Calculated effective electron mass, effective hole mass and mean nearest-neighbour distance of sheets that contain selenium

Here we look at 7 sheets that contain selenium. Their effective electron mass, effective hole mass and mean nearest-neighbour distance, as listed below, are results of calculations with PBEsol, performed in the unnamed plane-wave code.

```
crystal       electron mass (mₑ)  hole mass (mₑ)  mean nearest-neighbour distance (Å)
Bi5SbSe9                    0.11           0.732                                 2.86
ScBiSb2Se6                  0.19           0.873                                 2.73
ScSbTe2Se                   0.23           0.203                                 2.83
ZrSeS                       0.34           0.169                                 2.59
ZrPtSn2Se4S4                0.39           0.416                                 2.51
WMoSe4                      0.44           0.534                                 2.53
ZrTiSnSe6                   0.63           0.288                                 2.59
```

Of the crystals in the table, ZrTiSnSe6 has the largest effective electron mass, 0.63 mₑ, and Bi5SbSe9 has the smallest, 0.11 mₑ. In most cases, a crystal whose mean nearest-neighbour distance is larger has an effective electron mass that is smaller. The tendency does not hold for every pair. Compare ZrTiSnSe6 and ZrPtSn2Se4S4: ZrTiSnSe6 has the larger mean nearest-neighbour distance (2.59 Å against 2.51 Å), while its effective electron mass is larger (0.63 mₑ against 0.39 mₑ).